# Crystals of the Cu3Au type: lattice parameter a and maximum zone-centre phonon frequency without LO shift

Table below has 11 crystals of the Cu3Au type. Columns: lattice parameter a and maximum zone-centre phonon frequency without LO shift. All values calculated with optB88-vdW in SIESTA.

```
crystal  a (Å)  max. phonon at Γ, no LO shift (cm⁻¹)
Ag3Sn    4.281                                   147
InAg3    4.247                                   152
Ag3Au    4.155                                   166
MgAg3    4.151                                   208
Al3Ag    4.110                                   252
TiPt3    3.953                                   170
AlPt3    3.934                                   205
FePt3    3.921                                   176
CrPt3    3.920                                   190
Al3Rh    3.900                                   351
NiPt3    3.886                                   215
```

Al3Rh has the highest maximum zone-centre phonon frequency without LO shift in the table, 351 cm⁻¹. Ag3Sn has the lowest, 147 cm⁻¹. Trend: higher maximum zone-centre phonon frequency without LO shift, smaller lattice parameter a. It holds for most rows, not all. Compare Al3Ag and CrPt3. Al3Ag has the higher maximum zone-centre phonon frequency without LO shift, 252 cm⁻¹ against 190 cm⁻¹. But its lattice parameter a is larger, 4.110 Å against 3.920 Å. The 3 crystals that contain aluminium average 269 cm⁻¹ in maximum zone-centre phonon frequency without LO shift. The others average 178 cm⁻¹.